Lattice parameter a and density for a set of crystals of space group Ima2 that contain selenium

The following values of lattice parameter a and density were computed for 8 crystals of space group Ima2 that contain selenium. All calculations were performed with PET-OMAD-S in UPET.

| crystal | a (Å) | density (g/cm³) |
|---|---|---|
| InTlTeSe | 6.95 | 7.40 |
| Zn2SeS | 7.77 | 4.84 |
| GaInTeSe | 6.45 | 6.08 |
| GeSnSeS3 | 7.46 | 4.66 |
| TeSeO4 | 6.81 | 4.85 |
| CdHgSeS | 8.45 | 6.60 |
| NbAg3Se4 | 8.36 | 6.17 |
| ZnBeTeSe | 7.91 | 5.25 |

When the lattice parameter a is compared with the density, no consistent pattern is found for these crystals. For the 4 crystals that contain tellurium, the lattice parameter a averages 7.03 Å. The remaining crystals average 8.01 Å. It should be kept in mind that such calculations cannot establish whether every crystal listed can be made. Some are known only on paper.